**Table of outward shift of the neighbours and maximum shift of a host atom for point defects in crystals that contain rhodium**

This table records the outward shift of the neighbours and maximum shift of a host atom calculated for 10 point defects in crystals that contain rhodium. Quantum ESPRESSO was used with PBEsol throughout.

| crystal | crystal structure | defect | mean outward shift of neighbours (Å) | max. shift of a host atom (Å) |
|---|---|---|---|---|
| Rh3Pb2Se2 | R-3m | Pb vacancy (6-fold site), cell of 27 atoms | 0.22 | 0.240 |
| MgRh2O4 | spinel | Mg vacancy, cell of 27 atoms | 0.16 | 0.162 |
| Al2CuRh | Pmm2 | Rh-on-Al antisite (next to 6 Cu and 2 Rh), cell of 24 atoms | 0.11 | 0.216 |
| Al4RhRu3 | Im-3m | Al-on-Rh antisite, cell of 32 atoms | 0.09 | 0.095 |
| Rh2As | antifluorite | Rh-on-As antisite, cell of 24 atoms | 0.05 | 0.053 |
| LiAl2Rh | I4/mmm | Rh vacancy, +2% biaxial strain in the (001) plane, cell of 31 atoms | 0.05 | 0.061 |
| NiRhAs | P4/nmm | Rh-on-Ni antisite, cell of 24 atoms | 0.04 | 0.061 |
| TiAlCoRh | P4mm | Al vacancy, cell of 31 atoms | −0.01 | 0.213 |
| Li4ZnRh2Pb | R3m | Li vacancy (site 4 of 4), cell of 31 atoms | −0.06 | 0.275 |
| BaRh2 | cubic Laves | Ba vacancy, cell of 23 atoms | −0.14 | 0.147 |

Of the crystals in the table, the Li vacancy in Li4ZnRh2Pb had the largest maximum shift of a host atom, at 0.275 Å, and the Rh-on-As antisite in Rh2As the smallest, at 0.053 Å. The outward shifts of the neighbours did not follow the maximum shifts of a host atom in any clear way.